### Data set on crystals that contain oxygen: birefringence, effective electron mass, refractive index and volume per atom

In the table, 6 crystals that contain oxygen are listed together with their birefringence, effective electron mass, refractive index and volume per atom, obtained from PBEsol calculations performed in the unnamed plane-wave code.

\begin{tabular}{lrrrrr}
\hline
crystal & structure & birefringence, extraordinary less ordinary index & electron mass (mₑ) & long-wavelength refractive index & volume per atom (Å³) \\
\hline
LiTaO2 & P6\_3/mmc & -1.158 & 1.408 & 2.776 & 9.4 \\
GaCuO2 & R-3m & -0.305 & 0.472 & 2.458 & 10.9 \\
Sr2ScNbO6 & Fm-3m & 0.000 & 0.571 & 2.227 & 13.1 \\
LaLu3Al4O12 & Im-3m & 0.000 & 0.467 & 2.180 & 10.0 \\
Ca2TaAlO6 & Fm-3m & 0.000 & 0.729 & 2.102 & 11.2 \\
GeSnO4 & P6\_3mc & 0.000 & 0.293 & 1.599 & 24.6 \\
\hline
\end{tabular}

When the crystals are compared in pairs, the one with the higher refractive index usually has the smaller volume per atom. Compare GaCuO2 and LaLu3Al4O12: the refractive index is higher for GaCuO2 (2.458 against 2.180), whereas the volume per atom of GaCuO2 is larger (10.9 Å³ against 10.0 Å³). This does not follow the tendency. The volumes per atom range from 9.4 Å³ for LiTaO2 to 24.6 Å³ for GeSnO4.